Mean nearest-neighbour distance, density and band gap across a set of crystals that contain strontium

In VASP, with PBE, the mean nearest-neighbour distance, density and band gap were calculated for 10 crystals that contain strontium, and the table reports the results. The mean atomic mass is not a calculated result but follows from the formula.

| crystal | mean nearest-neighbour distance (Å) | mean atomic mass (u) | density (g/cm³) | band gap (eV) |
|---|---|---|---|---|
| SrIn2 (P6_3/mmc) | 3.15 | 106 | 5.7 | 0.00 |
| CsSrI2Cl (P4/mmm) | 3.30 | 102 | 3.5 | 3.86 |
| Sr2MgReSe6 (Fm-3m) | 2.71 | 86 | 5.5 | 0.00 |
| BaSrHfSnO6 (P4_2/m) | 2.22 | 62 | 7.2 | 3.78 |
| BaSrNb2O6 (Fm-3m) | 2.22 | 51 | 6.1 | 0.00 |
| BaSrTiSnO6 (I-4) | 2.15 | 49 | 6.0 | 2.74 |
| SrMoO3 (cubic perovskite) | 2.17 | 46 | 6.0 | 0.00 |
| Sr3Ti2O7 (I4/mmm) | 2.13 | 39 | 4.9 | 1.88 |
| SrCaZrTiO6 (P4_2/m) | 2.10 | 36 | 4.7 | 2.73 |
| Sr2CaTi2O7 (I4mm) | 2.10 | 35 | 4.5 | 1.84 |

Taken over the whole table, a higher mean atomic mass is mostly found together with a larger mean nearest-neighbour distance. The tendency does not hold for CsSrI2Cl and SrIn2. Of the two, CsSrI2Cl has the larger mean nearest-neighbour distance (3.30 Å against 3.15 Å), while its mean atomic mass is lower: 102 u against 106 u.

Usually, PBE gives band gaps that are smaller than those measured. With PBE, calculated volumes tend to be slightly too large, so the densities come out slightly too low. It remains open from calculations of this kind whether all these crystals can be made, since some exist only on paper.